Results for crystals that contain fluorine: band gaps

The table lists the band gaps of 11 crystals that contain fluorine, calculated with PBEsol in Quantum ESPRESSO. The crystal structures had been relaxed with PBE before these calculations. Unlike the other columns, the mean atomic mass was obtained from the formula alone. The band gaps here were calculated with PBEsol, which usually gives smaller values than measurement.

| crystal | mean atomic mass (u) | band gap (eV) |
|---|---|---|
| RbAlF4 (P4/mbm) | 31.4 | 6.714 |
| BaLiGaF6 (P312) | 36.4 | 6.057 |
| CsTlPb2F6 (R3) | 86.6 | 3.407 |
| ZnF2 (rutile) | 34.5 | 3.361 |
| AgPbOF (P4/nmm) | 87.5 | 0.935 |
| BaCdSbF (P4/nmm) | 97.6 | 0.247 |
| MgZnIn4N4F4 (F-43m) | 48.6 | 0.000 |
| LiAgF3 (R3c) | 34.4 | 0.000 |
| Sb2AsPF (C2/m) | 73.7 | 0.000 |
| BaInF3 (cubic perovskite) | 61.8 | 0.000 |
| Cr2HF (P-4m2) | 31.0 | 0.000 |

The mean atomic mass of RbAlF4 (31.4 u) was close to that of Cr2HF (31.0 u). Their band gap, however, was clearly different, at 6.714 eV and 0.000 eV. The band gap showed no clear dependence on mean atomic mass across the table.